## Crystals that contain nitrogen: calculated band gap, transverse speed of sound and longitudinal speed of sound

In this example we consider 7 crystals that contain nitrogen. For each of them the band gap, transverse speed of sound and longitudinal speed of sound were calculated at the r2SCAN+rVV10 level using VASP 6.6.1, and the results are collected in the following table.

| crystal | structure | band gap (eV) | transverse speed of sound (km/s) | longitudinal speed of sound (km/s) |
|---|---|---|---|---|
| YAlGa2N4 | P2/m | 1.425 | 4.26 | 7.42 |
| ZrN | rock salt | 0.000 | 4.67 | 8.13 |
| WN | WC type | 0.000 | 3.37 | 6.42 |
| YN | rock salt | 0.562 | 4.72 | 7.70 |
| Sc2AlInN4 | Cmmm | 1.315 | 5.26 | 8.75 |
| TiN | rock salt | 0.000 | 6.13 | 10.28 |
| YN | NiAs type | 0.661 | 4.08 | 7.07 |

It is useful to divide the table into two groups. For the 3 crystals that contain yttrium, the mean band gap is 0.883 eV. For the other crystals it is 0.329 eV. For the crystals listed, longitudinal speed of sound and band gap appear to be unrelated.